### Computed ionisation energy and mean nearest-neighbour distance for a set of films with (110) faces that contain arsenic

This table contains 14 films with (110) faces that contain arsenic. For each, the ionisation energy and mean nearest-neighbour distance were calculated with PBE in VASP.

| crystal | crystal structure | film | ionisation energy (eV) | mean nearest-neighbour distance (Å) |
|---|---|---|---|---|
| Mg2As2O7(110) | C2/m | 10.3 Å | 7.640 | 1.7733 |
| BAs(110) | zinc blende | 20.4 Å | 5.064 | 2.0688 |
| In2AsN(110) | – | 9 Å, N at the surface | 4.836 | 2.3240 |
| Al5As3P2(110) | – | 10 Å, P at the surface | 5.413 | 2.4120 |
| CdSiAs2(110) | I-42d | 6.3 Å | 5.082 | 2.4238 |
| RuOsAs4(110) | P2/m | 5.3 Å | 4.484 | 2.4306 |
| Ga5As3P2(110) | – | 10 Å, P at the surface | 5.102 | 2.4313 |
| AlAs(110) | zinc blende | 6.0 Å | 5.358 | 2.4658 |
| Ga5Sb3As2(110) | – | 11 Å, As at the surface | 4.621 | 2.5906 |
| AlInSbAs(110) | P222_1 | 13.1 Å | 4.865 | 2.5943 |
| InAs(110) | zinc blende | 6.6 Å | 4.910 | 2.6698 |
| In3SbAs2(110) | – | 13 Å, Sb at the surface | 4.518 | 2.6819 |
| In5Sb2As3(110) | – | 11 Å, Sb at the surface | 4.471 | 2.6820 |
| In2SbAs(110) | – | 9 Å, Sb at the surface | 4.474 | 2.6901 |

Of all entries, Mg2As2O7(110) has the highest ionisation energy (7.640 eV) and In5Sb2As3(110) the lowest ionisation energy (4.471 eV). Ordering the crystals by ionisation energy shows that the mean nearest-neighbour distance is generally smaller where the ionisation energy is higher. The tendency does not hold for AlAs(110) compared with In2AsN(110). Although the ionisation energy of AlAs(110) is higher, at 5.358 eV against 4.836 eV, its mean nearest-neighbour distance of 2.4658 Å is larger than the 2.3240 Å of In2AsN(110).